Volume per atom and density for a set of crystals of four elements

For 13 crystals of four elements we tabulate the volume per atom and density. These are computed results, obtained with LDA using CP2K. The mean atomic mass is simply read off from the formula of each crystal, not obtained from the calculations.

\begin{tabular}{lrrr}
\hline
crystal & volume per atom (Å³) & density (g/cm³) & mean atomic mass (u) \\
\hline
SnPbTeSe (Pmm2) & 29.472 & 7.5 & 133.12 \\
GaBiTeSe2 (R3m) & 25.921 & 7.2 & 112.85 \\
GeBiSb3Te7 (P3m1) & 30.676 & 6.9 & 128.34 \\
Cd4TeSeS2 (Pmmm) & 21.977 & 6.8 & 90.04 \\
Sc3AsTe5Se (Cm) & 24.092 & 6.4 & 92.68 \\
GeSb2Te3S (R3m) & 27.474 & 6.3 & 104.43 \\
Ti4Te3Se3S2 (P3m1) & 22.070 & 5.5 & 72.94 \\
InB3As2N2 (Pmm2) & 13.871 & 4.9 & 40.64 \\
AlGa3In2P6 (Cm) & 19.598 & 4.6 & 54.30 \\
AlGa2As2P (C2) & 21.390 & 4.5 & 57.87 \\
Ti2Al3N3O4 (I-4m2) & 10.448 & 3.7 & 23.56 \\
Al5InP3N3 (Cm) & 15.206 & 3.5 & 32.06 \\
K2Ge2Br3Cl3 (P-4m2) & 28.445 & 3.3 & 56.95 \\
\hline
\end{tabular}

For the volume per atom, the extremes are GeBiSb3Te7 (30.676 Å³) and Ti2Al3N3O4 (10.448 Å³), the former being the largest and the latter the smallest. The mean atomic mass and the volume per atom tend to rise together: a higher mean atomic mass mostly goes with a larger volume per atom. The trend does not hold for Cd4TeSeS2 and K2Ge2Br3Cl3. Although the mean atomic mass of Cd4TeSeS2 is higher (90.04 u against 56.95 u), its volume per atom of 21.977 Å³ is smaller than the 28.445 Å³ of K2Ge2Br3Cl3.